Point defects in crystals that contain phosphorus: distance to the site's neighbours and change in volume per atom

Listed below are 20 point defects in crystals that contain phosphorus. For each, the distance to the site's neighbours and change in volume per atom were obtained by calculation with SevenNet-l3i5 in SevenNet.

| crystal | crystal structure | defect | mean distance to neighbours (Å) | change in volume (%) |
|---|---|---|---|---|
| InP | wurtzite | Pb-doped, cell of 36 atoms | 2.689 | 0.932 |
| Ga2AsP | Cm | 25% Se, −0.75% biaxial strain in the (11-20) plane | 2.540 | 1.083 |
| Al4SbP3 | Cm | Pb-doped, cell of 32 atoms | 2.736 | 2.356 |
| Al2AsP | P-4m2 | Te-doped, cell of 32 atoms | 2.700 | 2.589 |
| Ga4As3P | Amm2 | Te-doped, −1.5% biaxial strain in the (001) plane, cell of 32 atoms | 2.647 | 1.147 |
| Al3AsP2 | P3m1 | Ge-doped, cell of 24 atoms | 2.407 | 0.195 |
| RbSn2P3O12 | R-3 | In-doped, cell of 36 atoms | 2.161 | 1.645 |
| Cr3P | I-4 | 4.17% Co | 2.658 | −0.309 |
| AlGaInP3 | P3m1 | Hg-doped, cell of 24 atoms | 2.555 | 1.623 |
| Ga3Sb2P | Imm2 | 20% Te | 2.755 | 2.878 |
| MgCuP | Pnma | 12.5% Se | 2.737 | 1.933 |
| NaLi2PS4 | I-4 | As-doped, cell of 32 atoms | 2.386 | 0.079 |
| GaP | wurtzite | C-doped, cell of 36 atoms | 2.053 | −3.269 |
| Nb3AsP2 | C2 | Se-doped, cell of 36 atoms | 2.614 | 0.536 |
| GaInAsP | Pmm2 | 25% Sn | 2.636 | 0.310 |
| Ga6SbAs3P2 | P3m1 | Si-doped, cell of 36 atoms | 2.411 | −0.458 |
| GaPO4 | I-4 | V-doped, cell of 30 atoms | 1.736 | 4.909 |
| Ga3In3As2P4 | P3m1 | S-doped, cell of 36 atoms | 2.633 | −0.447 |
| Ga3B4P7 | I-4m2 | 12.5% Al | 2.283 | 4.156 |
| Ga3In2P5 | Cm | 16.7% Pb | 2.668 | 4.112 |

With respect to the distance to the site's neighbours, the extremes are Ga3Sb2P with 20% Te at 2.755 Å and V-doped GaPO4 at 1.736 Å. No systematic dependence of the distance to the site's neighbours on the change in volume per atom can be discerned among the crystals listed.